Elemental crystals and their elastic constant C13, transverse speed of sound and shear modulus

We worked through 12 elemental crystals in UPET 0.3.1, computing the elastic constant C13, transverse speed of sound and shear modulus of each with PET-MAD-S 1.6, and the results went into the table below.

```
crystal	structure	C13 (GPa)	transverse speed of sound (km/s)	shear modulus (GPa)
Ru	hcp	137.45	3.51	153.30
Te	P3_221	17.69	1.19	8.21
Si	P6_3/mmc	36.86	4.91	55.51
Al	hcp	43.35	3.28	30.12
Ge	P4_32_12	28.69	2.70	42.20
Al	P6_3/mmc	54.10	3.37	31.74
Si	diamond	59.58	4.92	56.00
Lu	hcp	23.57	1.40	20.12
Cu	hcp	82.77	2.30	48.73
Ag	hcp	51.50	1.73	30.70
Pd	P6_3/mmc	124.76	1.84	39.94
Te	P3_121	17.65	1.18	8.07
```

Ru stood out with the highest shear modulus of the set, 153.30 GPa, and Te (P3_121) with the lowest shear modulus, 8.07 GPa. As a tendency rather than a strict rule, the crystals with the higher shear moduli also had the higher transverse speeds of sound.

Cu and Al (P6_3/mmc) were among the cases that broke the trend. With 48.73 GPa, Cu had a shear modulus that was higher than the 31.74 GPa of Al (P6_3/mmc), and still its transverse speed of sound of 2.30 km/s was lower than the 3.37 km/s of Al (P6_3/mmc). Pd and Al (hcp) broke the pattern too: Pd had the higher shear modulus, 39.94 GPa against 30.12 GPa, yet its transverse speed of sound was lower, 1.84 km/s against 3.28 km/s.